### Maximum atomic spin moment and maximum gap near the Fermi level in a set of point defects in crystals that contain vanadium

The table below lists the maximum atomic spin moment and maximum gap near the Fermi level of 7 point defects in crystals that contain vanadium, all of which were calculated with HSE06 in VASP. For the structures, I used geometries that had been relaxed earlier with PBEsol.

| crystal | crystal structure | defect | max. spin moment of an atom (μB) | max. gap near the Fermi level (eV) |
|---|---|---|---|---|
| K2V2MnO7 | P-42_1m | V vacancy, cell of 23 atoms | 4.1 | 1.569 |
| CaVO2 | C2/m | Ti-doped, cell of 32 atoms | 2.5 | 1.459 |
| V2NiTe2O10 | P-1 | O vacancy (next to 1 Te and 2 V), cell of 29 atoms | 1.7 | 1.933 |
| HfTi2VO8 | Pm | W-doped, cell of 24 atoms | 1.4 | 2.146 |
| CaV2O6 | C2/m | Ti-doped, cell of 27 atoms | 0.5 | 2.736 |
| V2Pb3O8 | C2 | Al-doped, cell of 26 atoms | 0.5 | 2.481 |
| TaVO5 | Pnma | Zr-doped, cell of 28 atoms | 0.2 | 2.164 |

At 2.736 eV, the maximum gap near the Fermi level of Ti-doped CaV2O6 is the largest in the table, whereas Ti-doped CaVO2 has the smallest maximum gap near the Fermi level, with 1.459 eV. There is a tendency in the table for a larger maximum gap near the Fermi level to go together with a smaller maximum atomic spin moment, even if not every crystal fits it. One exception can be seen when comparing Ti-doped CaV2O6 with Zr-doped TaVO5. Although Ti-doped CaV2O6 has the larger maximum gap near the Fermi level (2.736 eV against 2.164 eV), its maximum atomic spin moment of 0.5 μB is larger than that of Zr-doped TaVO5, which is 0.2 μB.